Below are Young's modulus and Poisson's ratio of 13 crystals that contain hafnium, calculated with PET-OMat-S using UPET. Unlike the other columns, the mean atomic mass needs no calculation beyond the formula. Some of these crystals exist only on paper, and calculations like these cannot show which ones can be made.

| crystal | mean atomic mass (u) | Young's modulus (GPa) | Poisson's ratio |
|---|---|---|---|
| HfVO4 (P2_1) | 48.90 | 223 | 0.3130 |
| KHf2FeO6 (Pmmm) | 54.79 | 148 | 0.3263 |
| Zr2HfSn3N8 (C2/m) | 59.22 | 233 | 0.2728 |
| Sc3HfCu8 (R3m) | 68.48 | 111 | 0.3295 |
| HfMo2N3 (C2/m) | 68.74 | 439 | 0.2508 |
| Hf2NbMoC4 (R3m) | 74.23 | 431 | 0.2311 |
| Hf3SiN4 (Pm-3m) | 77.45 | 244 | 0.3156 |
| ZrHf2WC4 (C2/m) | 85.01 | 439 | 0.2120 |
| Hf4CN3 (I4/mmm) | 96.00 | 389 | 0.2409 |
| Hf2VMn4W (R-3m) | 101.44 | 201 | 0.3258 |
| HfFe2MoSb2 (R3m) | 104.94 | 180 | 0.2847 |
| Zr3Hf (Cu3Au type) | 113.04 | 85 | 0.3343 |
| Hf5S4 (I4/m) | 113.41 | 140 | 0.2713 |

As a rule, the entries with a higher Poisson's ratio are those with a lower Young's modulus. Hf3SiN4 and Hf5S4 go against this: Hf3SiN4 has the higher Poisson's ratio of the two (0.3156 against 0.2713), yet its Young's modulus is higher, 244 GPa against 140 GPa. The mean Young's modulus is 420 GPa among the 3 crystals that contain carbon and 200 GPa among the others.